For 9 films that contain nitrogen, we calculated the density of states near the Fermi level and surface energy with LDA, using CP2K. The results are collected in the following table.

```
crystal           crystal structure    film  DOS within 0.2 eV of the Fermi level (states/eV per atom)  surface energy (J/m²)
VMoN2(10-10)                  P-3m1   7.3 Å                                                       0.62                    2.7
ZrTiN(100)                   Pmn2_1   6.4 Å                                                       1.01                    2.7
TiMo3C2N2(11-20)              P-3m1   5.7 Å                                                       0.55                    3.5
Ti4CN(100)                    I-4m2   8.3 Å                                                       0.56                    2.2
TiN(110)                  rock salt   8.9 Å                                                       0.37                    3.3
ZrN(10-10)                NiAs type   5.5 Å                                                       0.46                    2.5
VN(11-20)                   WC type   6.8 Å                                                       0.65                    4.0
Ti2N(001)                  I4_1/amd   6.5 Å                                                       0.71                    2.4
Ti5VN6(100)                    C2/m  18.8 Å                                                       0.45                    1.6
```

There is no clear connection between the density of states near the Fermi level and the surface energy of these crystals. Looking at the density of states near the Fermi level column, the values range from 0.37 states/eV per atom for TiN(110) up to 1.01 states/eV per atom for ZrTiN(100).